**Calculated mean nearest-neighbour distance and maximum zone-centre phonon frequency without LO shift for crystals that contain rhodium**

For 20 crystals that contain rhodium, the mean nearest-neighbour distance and maximum zone-centre phonon frequency without LO shift given here come from SevenNet-0 calculations run in SevenNet. The mean atomic mass is not a calculated result but follows from the formula.

| crystal | structure | mean nearest-neighbour distance (Å) | max. phonon at Γ, no LO shift (cm⁻¹) | mean atomic mass (u) |
|---|---|---|---|---|
| LiSc2Rh | Heusler | 2.8477 | 326 | 49.9 |
| RhRu11 | Pmm2 | 2.6144 | 258 | 101.2 |
| MnRh2Ge | Heusler | 2.6363 | 215 | 83.3 |
| MgRh | CsCl type | 2.7093 | 229 | 63.6 |
| Ca2VRhO6 | P4/mmm | 2.0753 | 796 | 33.0 |
| Sr3ZrRhO7 | I4mm | 2.1693 | 660 | 47.4 |
| TiCo3Rh3W | P-4m2 | 2.6052 | 199 | 89.7 |
| RhIr2Mo | P3m1 | 2.7289 | 228 | 145.8 |
| PtRhO4 | Pmmm | 1.9987 | 692 | 60.3 |
| Co13Rh3 | Cmm2 | 2.4651 | 284 | 67.2 |
| VRh3 | Cu3Au type | 2.6986 | 186 | 89.9 |
| TiRhAs | half-Heusler | 2.5628 | 198 | 75.2 |
| TaRh3 | Cu3Au type | 2.7607 | 142 | 122.4 |
| PtRhO4 | Cmmm | 1.9941 | 684 | 60.3 |
| AlRhMo | Pmmm | 2.5554 | 407 | 75.3 |
| Al5Co2Rh3 | C2/m | 2.5162 | 304 | 56.2 |
| CoRh | C2/m | 2.4958 | 265 | 80.9 |
| Al8Cu3Rh | C2 | 2.5174 | 298 | 42.5 |
| LiScRhSb | F-43m | 2.7951 | 348 | 69.1 |
| FeRh | CsCl type | 2.6100 | 180 | 79.4 |

The maximum zone-centre phonon frequency without LO shift of Ca2VRhO6, 796 cm⁻¹, is the highest maximum zone-centre phonon frequency without LO shift listed, while that of TaRh3, 142 cm⁻¹, is the lowest maximum zone-centre phonon frequency without LO shift. The maximum zone-centre phonon frequency without LO shift tends to run against the mean atomic mass: a higher mean atomic mass usually comes with a lower maximum zone-centre phonon frequency without LO shift.

Compare RhRu11 with TiRhAs: the mean atomic mass is 101.2 u against 75.2 u, while the maximum zone-centre phonon frequency without LO shift is 258 cm⁻¹ against 198 cm⁻¹, so the maximum zone-centre phonon frequency without LO shift of RhRu11 is higher despite its higher mean atomic mass. RhIr2Mo is also an exception: its mean atomic mass of 145.8 u is higher than the 79.4 u of FeRh, yet its maximum zone-centre phonon frequency without LO shift of 228 cm⁻¹ is higher than that of FeRh (180 cm⁻¹). For the 4 crystals that contain oxygen, the mean maximum zone-centre phonon frequency without LO shift comes to 708 cm⁻¹, while the other crystals give 254 cm⁻¹.